# Calculated minimum direct gaps for crystals that contain silicon

Using GPAW with HSE06@PBE, we calculated the minimum direct gaps of 16 crystals that contain silicon. The table summarises these values. We take the crystal structures as relaxed earlier with PBE. The mean atomic mass is not a calculated result. It follows directly from the chemical formula.

```json
[
  {"crystal": "MgSiP2", "structure": "Pna2_1", "minimum direct gap (eV)": 2.678, "mean atomic mass (u)": 28.6},
  {"crystal": "Zn2SiSnN4", "structure": "Pc", "minimum direct gap (eV)": 2.469, "mean atomic mass (u)": 41.7},
  {"crystal": "Si5GeC4", "structure": "I-4", "minimum direct gap (eV)": 1.805, "mean atomic mass (u)": 26.1},
  {"crystal": "ZrSi2O6", "structure": "C222", "minimum direct gap (eV)": 6.960, "mean atomic mass (u)": 27.0},
  {"crystal": "ZrSi5C6", "structure": "P31m", "minimum direct gap (eV)": 2.345, "mean atomic mass (u)": 25.3},
  {"crystal": "Si4Sn", "structure": "Cm", "minimum direct gap (eV)": 1.047, "mean atomic mass (u)": 46.2},
  {"crystal": "SiGe2SnO8", "structure": "Pmmm", "minimum direct gap (eV)": 2.970, "mean atomic mass (u)": 35.0},
  {"crystal": "HfSi3O8", "structure": "C2", "minimum direct gap (eV)": 6.826, "mean atomic mass (u)": 32.6},
  {"crystal": "MgSiO3", "structure": "R-3", "minimum direct gap (eV)": 7.775, "mean atomic mass (u)": 20.1},
  {"crystal": "Si14GeSn", "structure": "Amm2", "minimum direct gap (eV)": 1.209, "mean atomic mass (u)": 36.5},
  {"crystal": "SiGe3O8", "structure": "P2", "minimum direct gap (eV)": 3.902, "mean atomic mass (u)": 31.2},
  {"crystal": "SnSiO4", "structure": "F222", "minimum direct gap (eV)": 4.247, "mean atomic mass (u)": 35.1},
  {"crystal": "Si3Ge", "structure": "P3m1", "minimum direct gap (eV)": 1.209, "mean atomic mass (u)": 39.2},
  {"crystal": "Si5Sn", "structure": "Cmc2_1", "minimum direct gap (eV)": 0.852, "mean atomic mass (u)": 43.2},
  {"crystal": "LaYSi2O7", "structure": "C2", "minimum direct gap (eV)": 6.686, "mean atomic mass (u)": 36.0},
  {"crystal": "Si5Ge6Sn", "structure": "P-4m2", "minimum direct gap (eV)": 0.855, "mean atomic mass (u)": 57.9}
]
```

There is a general tendency for the minimum direct gap to be smaller in crystals whose mean atomic mass is higher. An exception appears with LaYSi2O7 and Si5GeC4. The minimum direct gap of LaYSi2O7 is larger (6.686 eV, against 1.805 eV for Si5GeC4), even though LaYSi2O7 has the higher mean atomic mass (36.0 u, against 26.1 u). We see the same kind of departure when comparing HfSi3O8 with ZrSi5C6. Here HfSi3O8 has the higher mean atomic mass, 32.6 u as opposed to 25.3 u, and yet its minimum direct gap (6.826 eV) is larger than that of ZrSi5C6 (2.345 eV). Although Si14GeSn and LaYSi2O7 share nearly the same mean atomic mass, 36.5 u and 36.0 u, they differ clearly in minimum direct gap, which is 1.209 eV for Si14GeSn and 6.686 eV for LaYSi2O7.